For 9 crystals that contain sulfur, this entry gives Poisson's ratio, longitudinal speed of sound, shear modulus and elastic constant C44 as obtained from PET-OMat-S calculations in UPET.

| crystal | Poisson's ratio | longitudinal speed of sound (km/s) | shear modulus (GPa) | C44 (GPa) |
|---|---|---|---|---|
| Zn3CdHgS5 (R3m) | 0.32 | 4.34 | 24.65 | 22 |
| Zn5TeSe2S2 (I-4m2) | 0.29 | 4.41 | 27.71 | 37 |
| Al2TeS (R-3m) | 0.30 | 4.56 | 24.76 | 27 |
| Mn3SeS2 (I-4m2) | 0.34 | 4.60 | 18.60 | 26 |
| ZnS (zinc blende) | 0.29 | 5.34 | 33.52 | 46 |
| Sc2TiS4Cl2 (I4/mmm) | 0.28 | 5.78 | 21.81 | 11 |
| Cr4AlS8 (F-43m) | 0.22 | 6.13 | 52.37 | 58 |
| LiAlS2 (I-42d) | 0.28 | 6.20 | 24.07 | 36 |
| NaVSO2 (P4/mmm) | 0.24 | 8.05 | 74.71 | 45 |

In most cases, a crystal whose Poisson's ratio is higher has a lower longitudinal speed of sound. Against the trend, Mn3SeS2 combines a higher Poisson's ratio than Zn5TeSe2S2 (0.34 versus 0.29) with a higher longitudinal speed of sound (4.60 km/s versus 4.41 km/s). A mean longitudinal speed of sound of 4.70 km/s holds for the 3 crystals that contain zinc. For the remaining crystals it is 5.89 km/s.